Density of states near the Fermi level and lattice parameter a of crystals of space group R-3m that contain carbon

The following values of the density of states near the Fermi level and lattice parameter a refer to 11 crystals of space group R-3m that contain carbon and were obtained from PBE calculations performed with SIESTA.

| crystal | DOS within 0.2 eV of the Fermi level (states/eV per atom) | a (Å) |
|---|---|---|
| TiVC2 | 0.4 | 3.001 |
| Ti2C | 0.6 | 3.089 |
| Ti4TaC5 | 0.2 | 3.095 |
| TiTaC2 | 0.3 | 3.128 |
| Ta2NbW2C5 | 0.3 | 3.141 |
| TiSnC2 | 0.2 | 3.258 |
| Au4C3 | 0.4 | 3.273 |
| ZrHf4C5 | 0.1 | 3.301 |
| ZrHfC2 | 0.1 | 3.312 |
| Zr4C3N | 0.2 | 3.319 |
| In2CO | 0.2 | 3.445 |

Among the crystals listed, In2CO has the largest lattice parameter a, at 3.445 Å, and TiVC2 the smallest, at 3.001 Å. A tendency can be seen for the density of states near the Fermi level to be lower in those crystals whose lattice parameter a is larger. One departure from this pattern concerns Au4C3 and Ti4TaC5. The lattice parameter a of Au4C3 is larger (3.273 Å against 3.095 Å), while its density of states near the Fermi level is higher (0.4 states/eV per atom against 0.2 states/eV per atom).